## Calculated maximum atomic spin moment and gap between filled and empty levels of point defects in crystals that contain oxygen

Values: maximum atomic spin moment and gap between filled and empty levels of 15 point defects in crystals that contain oxygen, obtained from GAM calculations run in VASP. Structures: relaxed with r2SCAN before these calculations.

| crystal | crystal structure | defect | max. spin moment of an atom (μB) | gap between filled and empty levels (eV) |
|---|---|---|---|---|
| Ta2NiO6 | P4_2/mnm | Al-doped, cell of 36 atoms | 1.40 | 0.00 |
| BaAl2O4 | P6_322 | Zn-doped, cell of 42 atoms | 0.14 | 0.00 |
| TiVO3 | R3c | Ti vacancy, cell of 39 atoms | 2.11 | 0.00 |
| CaWO4 | I4_1/a | Bi-doped, cell of 48 atoms | 0.28 | 0.00 |
| Ga4CdO7 | C2/c | Ni-doped, cell of 24 atoms | 1.80 | 0.59 |
| YTaO4 | P2/c | Mo-doped, cell of 24 atoms | 0.83 | 0.42 |
| In2Si2O7 | C2/m | Hg-doped, cell of 33 atoms | 0.14 | 0.13 |
| CaAl2O4 | P2_1/m | 3.12% P | 0.33 | 0.81 |
| Ta2VO6 | P4_2/mnm | Nb-doped, cell of 36 atoms | 2.47 | 0.00 |
| Bi2SeO2 | I4/mmm | 6.25% Ru | 3.44 | 0.08 |
| SiO2 | C2/c | Yb-doped, cell of 36 atoms | 0.73 | 0.00 |
| MnNiHO3 | Cmc2_1 | Ni vacancy, cell of 23 atoms | 3.66 | 0.00 |
| Sc3Al3WO12 | R3 | Al vacancy, cell of 37 atoms | 0.66 | 1.08 |
| WSnO5 | C2 | In-doped, cell of 28 atoms | 0.69 | 0.18 |
| GeO2 | Pbcn | Co-doped, cell of 24 atoms | 3.03 | 0.19 |

In this table, maximum atomic spin moment and gap between filled and empty levels show no clear relation.